# Films that contain nickel: density of states near the Fermi level and work function

The density of states near the Fermi level and work function below are computed values. We got them with LDA in GPAW 26.7.0, for 8 films that contain nickel. Before these runs, the structures had already been relaxed, using r2SCAN.

| crystal | crystal structure | film | DOS within 0.2 eV of the Fermi level (states/eV per atom) | work function (eV) |
|---|---|---|---|---|
| NiPdSi2(110) | Pmm2 | 6.8 Å | 0.3 | 5.05 |
| NiSi(001) | P2_13 | 8.9 Å | 0.3 | 4.96 |
| NiGe(010) | Pnma | 5.2 Å | 0.5 | 4.77 |
| NiAs2(100) | Pnnm | 9.5 Å | 0.3 | 5.00 |
| HfNiGe2(100) | Pmn2_1 | 5.8 Å | 0.5 | 4.44 |
| GaNiIrBi(100) | Pmn2_1 | 7.8 Å | 0.6 | 4.55 |
| NiIrSiGe(110) | Pmm2 | 4.5 Å | 0.6 | 5.19 |
| MgGaNi2(110) | Heusler | 8.3 Å | 0.5 | 4.48 |

The density of states near the Fermi level doesn't tell you much about the work function here. They aren't related in any clear way.